# Calculated gap between filled and empty levels, maximum shift of a host atom and defect formation energy of point defects in crystals that contain lithium

For 7 point defects in crystals that contain lithium, we calculated the gap between filled and empty levels, maximum shift of a host atom and defect formation energy with PBE, using VASP, and the results are collected in the table below.

```
crystal    crystal structure                                                                       defect  gap between filled and empty levels (eV)  max. shift of a host atom (Å)  defect formation energy (eV)
LiMgVO4                 Cmcm                                            Mg interstitial, cell of 29 atoms                                     0.050                            1.7                         0.690
Li2ICl                  R-3m                                           I-on-Cl antisite, cell of 28 atoms                                     3.556                            0.2                         1.072
LiCuO                   Cmme                                          Li-on-Cu antisite, cell of 24 atoms                                     1.335                            0.2                        -1.675
LiO                 P6_3/mmc                                                  O vacancy, cell of 31 atoms                                     2.206                            0.2                         0.764
Li2AlAgN2             Pmn2_1                                            Al interstitial, cell of 25 atoms                                     0.000                            2.2                        -0.074
NaLiTa2O6                 R3                                          Li-on-Na antisite, cell of 40 atoms                                     3.378                            0.1                        -0.249
LiSbTe2                 R-3m  Li-on-Sb antisite, −1% biaxial strain in the (0001) plane, cell of 28 atoms                                     0.000                            0.3                        -0.748
```

Crystals with a larger gap between filled and empty levels tend to have a smaller maximum shift of a host atom. An exception is the Mg interstitial in LiMgVO4: its gap between filled and empty levels is larger than that of the Li-on-Sb antisite in LiSbTe2 (0.050 eV against 0.000 eV), yet its maximum shift of a host atom is larger (1.7 Å against 0.3 Å).

The defects studied carry no charge, and their energies are for atoms exchanged with the pure elements.